## Computed effective hole mass and band gap of crystals that contain scandium

Here are 11 crystals that contain scandium with their effective hole mass and band gap, calculated with LDA using Quantum ESPRESSO. For the geometries, I used structures relaxed with r2SCAN.

<table>
<tr><th>crystal</th><th>hole mass (mₑ)</th><th>band gap (eV)</th></tr>
<tr><td>ScIn3N4 (P3m1)</td><td>0.304</td><td>0.5</td></tr>
<tr><td>MgSc2Se4 (spinel)</td><td>0.398</td><td>0.9</td></tr>
<tr><td>ScAlO3 (cubic perovskite)</td><td>0.632</td><td>1.4</td></tr>
<tr><td>MgScGaO4 (R3m)</td><td>1.461</td><td>3.2</td></tr>
<tr><td>ScInN2 (R3m)</td><td>0.920</td><td>1.2</td></tr>
<tr><td>Sc5Al3N8 (P3m1)</td><td>0.440</td><td>1.3</td></tr>
<tr><td>MgSc4ZnSe8 (F-43m)</td><td>0.325</td><td>0.4</td></tr>
<tr><td>ScTaO4 (I-4m2)</td><td>1.868</td><td>2.7</td></tr>
<tr><td>YScGaN3 (P3m1)</td><td>0.623</td><td>0.7</td></tr>
<tr><td>LaScB2O6 (R-3)</td><td>1.810</td><td>4.6</td></tr>
<tr><td>ScAl2B5P8 (Cm)</td><td>0.339</td><td>0.3</td></tr>
</table>

The largest effective hole mass belongs to ScTaO4 (1.868 mₑ), while ScIn3N4 has the smallest (0.304 mₑ). On the whole, the effective hole mass rises with the band gap in this table. ScIn3N4 doesn't follow this. Its band gap is larger than that of ScAl2B5P8 (0.5 eV against 0.3 eV), yet its effective hole mass, 0.304 mₑ, is smaller than the 0.339 mₑ of ScAl2B5P8. Calculations of this kind don't show whether all of these crystals can actually be made, and some of them exist only on paper.